Calculated values of mean nearest-neighbour distance and work function are given for 15 films that contain carbon. The calculations used PBEsol in CP2K.

\begin{tabular}{lrrrr}
\hline
crystal & crystal structure & film & mean nearest-neighbour distance (Å) & work function (eV) \\
\hline
Nb2CN(11-20) & P-3m1 & 10.5 Å & 2.141 & 4.12 \\
HfTi2CN2(010) & Immm & 4.4 Å & 2.106 & 2.80 \\
MoC(110) & zinc blende & 11.5 Å & 1.991 & 4.98 \\
GeC3N4(010) & – & 11 Å, Ge at the surface & 1.500 & 4.69 \\
Ti2CN(110) & P4/mmm & 4.2 Å & 2.063 & 3.25 \\
LaYC(11-20) & – & 7 Å, La at the surface & 2.352 & 2.28 \\
LaNiC2(010) & – & 9 Å, C at the surface & 1.829 & 3.45 \\
Si3Ge4Sn2C(010) & Imm2 & 4.0 Å & 2.443 & 4.32 \\
Si2GeC(11-20) & R3m & 6.8 Å & 2.013 & 4.33 \\
Y2C(11-20) & – & 7 Å, Y at the surface & 2.281 & 2.70 \\
YScC(11-20) & – & 7 Å, Sc at the surface & 2.195 & 2.72 \\
SiC3N4(010) & – & 11 Å, Si at the surface & 1.459 & 5.44 \\
NbVCO(11-20) & R3m & 9.1 Å & 2.010 & 3.84 \\
CN(010) & – & 11 Å, C at the surface & 1.413 & 4.60 \\
Ta2NbC3(001) & Immm & 19.0 Å & 2.181 & 4.35 \\
\hline
\end{tabular}

The work function and the mean nearest-neighbour distance broadly run in opposite directions: crystals with a larger work function generally have a smaller mean nearest-neighbour distance. For Si3Ge4Sn2C(010) and HfTi2CN2(010) the order is different: Si3Ge4Sn2C(010) has the larger work function (4.32 eV versus 2.80 eV), while its mean nearest-neighbour distance (2.443 Å) is larger than that of HfTi2CN2(010) (2.106 Å). Of all the entries, SiC3N4(010) has the largest work function, at 5.44 eV. The smallest work function, 2.28 eV, is found for LaYC(11-20).